## Crystals that contain tellurium: band gap, density and volume per atom

This table covers 19 crystals that contain tellurium. Its columns give the band gap, density and volume per atom, computed with TM using VASP. The mean atomic mass is not a calculated result. It follows directly from the formula.

| crystal | structure | mean atomic mass (u) | band gap (eV) | density (g/cm³) | volume per atom (Å³) |
|---|---|---|---|---|---|
| TeO2 | P4_12_12 | 53.20 | 3.0 | 6.2 | 14.3 |
| MgTe | zinc blende | 75.95 | 2.8 | 3.8 | 33.1 |
| Mg3CdTe4 | P-43m | 86.97 | 2.2 | 4.3 | 33.4 |
| ZnBeTe2 | R3m | 82.40 | 1.8 | 5.5 | 24.9 |
| CaTe | NiAs type | 83.84 | 1.7 | 4.3 | 32.1 |
| TeO3 | R-3c | 43.90 | 1.6 | 6.4 | 11.4 |
| MgTe | NiAs type | 75.95 | 1.0 | 4.9 | 25.6 |
| PbTe | zinc blende | 167.40 | 0.5 | 5.9 | 47.2 |
| HgZnTe2 | P-4m2 | 130.29 | 0.4 | 6.9 | 31.2 |
| Pb4TeSe3 | Cmmm | 149.16 | 0.3 | 8.2 | 30.1 |
| ZnPbTe2 | P-4m2 | 131.94 | 0.2 | 6.1 | 36.0 |
| Ge3PbTe4 | Pm-3m | 116.94 | 0.0 | 6.9 | 28.0 |
| TeS3 | R-3c | 55.95 | 0.0 | 4.5 | 20.4 |
| ZnTe | rock salt | 96.49 | 0.0 | 7.1 | 22.6 |
| Sn4TeSe3 | Cmmm | 104.92 | 0.0 | 6.3 | 27.6 |
| Zn3PbTe4 | Pm-3m | 114.22 | 0.0 | 7.5 | 25.5 |
| HgTe | wurtzite | 164.09 | 0.0 | 7.8 | 34.8 |
| HgTe | zinc blende | 164.09 | 0.0 | 7.8 | 34.8 |
| ZnTe | NiAs type | 96.49 | 0.0 | 7.0 | 22.8 |

Now compare the volume per atom with the mean atomic mass. Crystals whose volume per atom is larger mostly have a higher mean atomic mass too. This is a tendency, not a strict rule. MgTe (zinc blende) and Zn3PbTe4 break the pattern. The volume per atom of MgTe (zinc blende) is larger: 33.1 Å³ against 25.5 Å³. But its mean atomic mass is lower: 75.95 u against 114.22 u. In the table, PbTe has the largest volume per atom. That value is 47.2 Å³. At the other end sits TeO3, with 11.4 Å³.